### Calculated distance to the site's neighbours and substitution energy for vanadium-doped crystals

This entry covers 6 vanadium-doped crystals. Their distance to the site's neighbours and substitution energy come from PET-OMAD-S calculations run in UPET 0.3.1.

| crystal | crystal structure | defect | mean distance to neighbours (Å) | substitution energy (eV) |
|---|---|---|---|---|
| ZrTiTe2N | – | V-doped, sheet, cell of 35 atoms | 2.150 | 1.53 |
| ZrHfMo4 | F-43m | V-doped, cell of 24 atoms | 3.104 | 1.51 |
| NbC | rock salt | V-doped, cell of 32 atoms | 2.171 | 0.60 |
| MoN | P6_3mc | V-doped, cell of 32 atoms | 2.113 | -1.26 |
| NbBr2O | – | V-doped, sheet, cell of 32 atoms | 1.831 | 0.79 |
| Ti2GeC | P6_3/mmc | V-doped, cell of 32 atoms | 2.038 | 0.67 |

Knowing the substitution energy of a crystal in this table tells you little about its distance to the site's neighbours. With a substitution energy of 1.53 eV, V-doped ZrTiTe2N is very close to V-doped ZrHfMo4 at 1.51 eV. In distance to the site's neighbours, however, the two are well apart, at 2.150 Å and 3.104 Å.